Calculated with HSE06@PBE in GPAW, the electron affinity, band gap and ionisation energy of 13 films that contain fluorine are collected in the table below. Structures used here come from an earlier relaxation with PBEsol.

\begin{tabular}{lrrrrr}
\hline
crystal & crystal structure & film & electron affinity (eV) & band gap (eV) & ionisation energy (eV) \\
\hline
BaZnAsF(100) & P4/nmm & 8.4 Å & 2.315 & 1.699 & 4.014 \\
AgHF2(11-20) & R-3m & 5.5 Å & 3.468 & 4.046 & 7.514 \\
NaZnF3(001) & Pnma & 5.4 Å & 2.849 & 6.291 & 9.140 \\
MgF2(100) & rutile & 9.3 Å & 2.617 & 8.741 & 11.358 \\
RbLiF2(001) & C2/c & 7.7 Å & 0.763 & 7.064 & 7.827 \\
NaTlF2(11-20) & R-3m & 3.5 Å & 1.626 & 5.258 & 6.884 \\
K2GeF6(10-10) & P-3m1 & 9.7 Å & 0.919 & 8.313 & 9.233 \\
SnF2(111) & fluorite & 13.4 Å & 1.725 & 4.556 & 6.282 \\
SrPbF4(110) & – & 8 Å, Pb at the surface & 1.494 & 5.718 & 7.212 \\
ZrNF(001) & P2\_1/c & 10.6 Å & 1.223 & 2.453 & 3.676 \\
Cd2HgF6(100) & Immm & 7.7 Å & 4.819 & 4.129 & 8.948 \\
BaCdPF(100) & P4/nmm & 6.4 Å & 2.747 & 1.403 & 4.150 \\
BiF3(010) & Pnma & 7.2 Å & 3.528 & 5.893 & 9.422 \\
\hline
\end{tabular}

Band gap ranges from 1.403 eV for BaCdPF(100) to 8.741 eV for MgF2(100). Crystals with a higher ionisation energy mostly have a larger band gap as well. Not every pair follows this. For Cd2HgF6(100), the ionisation energy is higher than for SrPbF4(110) (8.948 eV against 7.212 eV), but the band gap is smaller (4.129 eV against 5.718 eV).